Computed volume per atom, formation energy and c-axis Drude plasma energy of selected crystals that contain copper

This table lists the volume per atom, formation energy and c-axis Drude plasma energy of 18 crystals that contain copper, calculated with PBE in VASP 6.6.1. Mean atomic masses are included for reference. They follow from the formula of each crystal.

```
crystal,volume per atom (Å³),formation energy (eV/atom),c-axis Drude plasma energy (eV),mean atomic mass (u)
CuSn (NiAs type),19.375,-0.0294,7.5,91.13
GaCu (P3m1),14.649,0.0338,7.4,66.63
Al2CuAg (R3m),15.592,-0.0352,7.2,56.34
NiCuSn3 (P3m1),20.773,0.0161,7.2,95.67
Al2NiCu (P-6m2),13.184,-0.3146,7.1,44.05
Cu2PdSn (P-6m2),17.405,0.0741,6.9,88.06
Al3NiCu2 (P-3m1),12.851,-0.3550,6.3,44.46
CoNi2Cu (P-6m2),11.152,0.0178,5.9,59.97
InCu2Sb (P-6m2),19.394,-0.0186,5.9,90.92
AlCu3Pt (R3m),13.505,-0.1167,5.3,82.54
CoNi2Cu2 (I4/mmm),11.334,0.0913,5.1,60.68
Al4CuIr (I422),15.411,-0.4278,4.9,60.62
CuAuPd3Sn (P3m1),16.189,-0.2996,4.7,116.41
Ni2CuMo (P-6m2),12.627,0.0873,4.4,69.22
Al4CuRu (I422),15.472,-0.3199,4.3,45.42
NiCu (I4_1/amd),11.355,0.0345,3.3,61.12
NiCuIr2 (P-6m2),13.318,0.0949,3.2,126.67
TlCu2S2 (I4/mmm),19.794,-0.2587,1.8,79.12
```

The c-axis Drude plasma energy does not follow the volume per atom in any evident way within this set. Within the table, the c-axis Drude plasma energy is highest for CuSn, at 7.5 eV, and lowest for TlCu2S2, at 1.8 eV. Although their volume per atom is almost equal, 15.592 Å³ for Al2CuAg and 15.411 Å³ for Al4CuIr, the c-axis Drude plasma energy differs markedly: 7.2 eV against 4.9 eV.